Results for crystals of space group Fmm2 that contain carbon: formation energy, lattice parameter a and lattice parameter b

This table contains 7 crystals of space group Fmm2 that contain carbon. Their formation energy, lattice parameter a and lattice parameter b were not taken from experiment but calculated with r2SCAN in the unnamed code.

```
crystal     formation energy (eV/atom)  a (Å)  b (Å)
SiGe4Sn3C8                      0.4325  6.664  6.676
Si3Ge4SnC8                      0.1490  6.431  6.437
CrW3C2N2                       -0.2801  5.562  5.690
Ta2V2C3N                       -0.4577  5.537  5.880
Nb4C3N                         -0.5406  5.723  6.066
Ta2V2CN3                       -1.0233  5.541  5.771
Nb4CN3                         -1.0932  5.728  5.959
```

The largest lattice parameter b in the table is found for SiGe4Sn3C8 (6.676 Å), the smallest for CrW3C2N2 (5.690 Å). Crystals with a larger lattice parameter a tend to have a larger lattice parameter b as well. One deviation is found for CrW3C2N2 and Ta2V2C3N. The lattice parameter a is 5.562 Å for CrW3C2N2 and 5.537 Å for Ta2V2C3N, while the lattice parameter b is 5.690 Å and 5.880 Å, so the lattice parameter b of CrW3C2N2 is smaller despite its larger lattice parameter a.